## Maximum shift of a host atom, density of states near the Fermi level and outward shift of the neighbours computed for point defects in crystals that contain tellurium

The following table gives calculated maximum shift of a host atom, density of states near the Fermi level and outward shift of the neighbours for 7 point defects in crystals that contain tellurium. The calculations used PBE+D3(BJ) and were carried out with the unnamed plane-wave code.

```
crystal,crystal structure,defect,max. shift of a host atom (Å),DOS within 0.4 eV of the Fermi level (states/eV per atom),mean outward shift of neighbours (Å)
WMoTe4,P2_1/m,"W vacancy, cell of 23 atoms",0.431,0.48,0.00
NaAlTe2,Amm2,"Al-on-Te antisite (4-fold site), cell of 36 atoms",0.116,0.39,-0.03
HfTaTeSe3,Pm,"Se vacancy (site 3 of 6), cell of 23 atoms",0.427,0.46,0.33
Hf3TeSe4S,P3m1,"Se-on-S antisite, cell of 36 atoms",0.037,0.15,0.03
TaW3Te2S6,P3m1,"Te-on-S antisite (site 3 of 6), cell of 36 atoms",0.156,0.24,0.11
ZrHfTe2S2,P3m1,"Hf-on-Zr antisite, cell of 24 atoms",0.030,0.21,-0.03
PtTe2,CdI2 type,"Te-on-Pt antisite, cell of 27 atoms",0.231,0.43,0.23
```

Across the table, the maximum shift of a host atom mostly rises with the density of states near the Fermi level, though not in every case. The Al-on-Te antisite in NaAlTe2 and the Te-on-S antisite in TaW3Te2S6 run against the tendency: with a density of states near the Fermi level of 0.39 states/eV per atom against 0.24 states/eV per atom, the Al-on-Te antisite in NaAlTe2 has the higher density of states near the Fermi level, whereas its maximum shift of a host atom, 0.116 Å against 0.156 Å, is smaller. The W vacancy in WMoTe4 shows the highest density of states near the Fermi level in the set, 0.48 states/eV per atom, while the Se-on-S antisite in Hf3TeSe4S shows the lowest, 0.15 states/eV per atom. The 3 crystals that contain sulfur have a mean density of states near the Fermi level of 0.20 states/eV per atom, compared with 0.44 states/eV per atom for the others.